## Crystals of space group I-42m that contain oxygen and their calculated maximum atomic spin moments

For 9 crystals of space group I-42m that contain oxygen, the table gives the maximum atomic spin moments. These are calculated values, obtained with r2SCAN in VASP 6.6.1. The atomic positions and cell shapes come from an earlier relaxation with PBE+U. Unlike the other columns, the mean atomic mass needs no calculation of this kind, since the formula alone fixes it.

\begin{tabular}{lrr}
\hline
crystal & max. spin moment of an atom (μB) & mean atomic mass (u) \\
\hline
BaMn2Al2O6 & 4.49 & 36.11 \\
Fe4Hg3O6F6 & 3.84 & 54.48 \\
Fe6PtGe2O9 & 3.74 & 45.52 \\
BaMn2Ga2O6 & 4.49 & 43.88 \\
HfV2SnO8 & 1.13 & 43.92 \\
SrMn2B2O6 & 4.50 & 28.65 \\
CaNi2B2O6 & 1.65 & 25.01 \\
SrCo2B2O6 & 2.66 & 29.37 \\
Zn3Fe4O6F6 & 3.89 & 33.13 \\
\hline
\end{tabular}

The maximum atomic spin moment is largest for SrMn2B2O6, at 4.50 μB, and smallest for HfV2SnO8, at 1.13 μB. The maximum atomic spin moment and the mean atomic mass do not appear to be related in any clear way here. BaMn2Ga2O6 and SrMn2B2O6 have nearly the same maximum atomic spin moment, 4.49 μB and 4.50 μB, but clearly different mean atomic masses: 43.88 u and 28.65 u.

These calculations say nothing about whether each crystal can be made. Several are known only on paper.